# Maximum atomic spin moment and density of states near the Fermi level for a set of crystals of space group P4mm that contain platinum

The following values of maximum atomic spin moment and density of states near the Fermi level were computed for 7 crystals of space group P4mm that contain platinum. All calculations were performed with r2SCAN+rVV10 in VASP. Before the values were computed, the structures were relaxed with PBEsol.

| crystal | max. spin moment of an atom (μB) | DOS within 0.2 eV of the Fermi level (states/eV per atom) |
|---|---|---|
| CoCuPtRu | 1.8 | 0.962 |
| CoPtRhRu | 1.9 | 0.967 |
| MnFe2Co5Pt2 | 3.2 | 0.579 |
| MnFe2Ni5Pt2 | 3.6 | 0.946 |
| MnFeNiPt | 3.7 | 0.566 |
| MnFePdPt | 4.0 | 0.551 |
| MnFe2Pd5Pt2 | 4.0 | 0.760 |

Of the crystals listed, CoPtRhRu has the highest density of states near the Fermi level (0.967 states/eV per atom), while MnFePdPt has the lowest density of states near the Fermi level (0.551 states/eV per atom). If the crystals are compared pairwise, the one with the larger maximum atomic spin moment mostly has the lower density of states near the Fermi level. If MnFe2Pd5Pt2 is compared with MnFeNiPt, the tendency is seen to be reversed. The maximum atomic spin moment of MnFe2Pd5Pt2 (4.0 μB) is larger than that of MnFeNiPt (3.7 μB), whereas its density of states near the Fermi level (0.760 states/eV per atom) is higher than that of MnFeNiPt (0.566 states/eV per atom).